**Calculated longitudinal speed of sound and estimated Vickers hardness of crystals that contain silicon**

The table lists the longitudinal speed of sound and estimated Vickers hardness of 16 crystals that contain silicon, calculated with PBEsol in the unnamed code.

```
crystal    structure  longitudinal speed of sound (km/s)  estimated Vickers hardness (GPa)
SiSn        wurtzite                                4.96                              5.64
Si2GeSn         P31m                                5.51                              6.81
SiGe            P2_1                                5.64                              8.13
Si2Ge2SnC       P3m1                                5.92                              8.69
SiGe            Imm2                                6.31                              8.52
SiGe        wurtzite                                6.31                              8.58
SiSn2N4       P2_1/m                                6.33                              6.76
Si5Ge3         P-43m                                6.75                              8.78
Si7C              Pm                                8.71                              9.78
Si13C             R3                                8.91                             10.31
Si4C            C2/m                                8.95                             10.76
Si5GeN8          I-4                               10.53                             20.68
Si4GeC5          I-4                               10.88                             27.03
Si3N4         P6_3/m                               11.21                             17.80
Si7GeC8           Pm                               11.28                             27.29
Si3N4          I-43d                               11.46                             22.00
```

The estimated Vickers hardness is highest for Si7GeC8 and lowest for SiSn. On the whole, the estimated Vickers hardness and the longitudinal speed of sound rise together, with a higher estimated Vickers hardness mostly matching a higher longitudinal speed of sound. A departure from this pattern appears for Si2Ge2SnC and SiSn2N4. The estimated Vickers hardness is higher for Si2Ge2SnC (8.69 GPa) than for SiSn2N4 (6.76 GPa), yet the longitudinal speed of sound is lower for Si2Ge2SnC (5.92 km/s) than for SiSn2N4 (6.33 km/s). Separating the 4 crystals that contain tin from the rest gives mean estimated Vickers hardness values of 6.97 GPa and 14.97 GPa, respectively.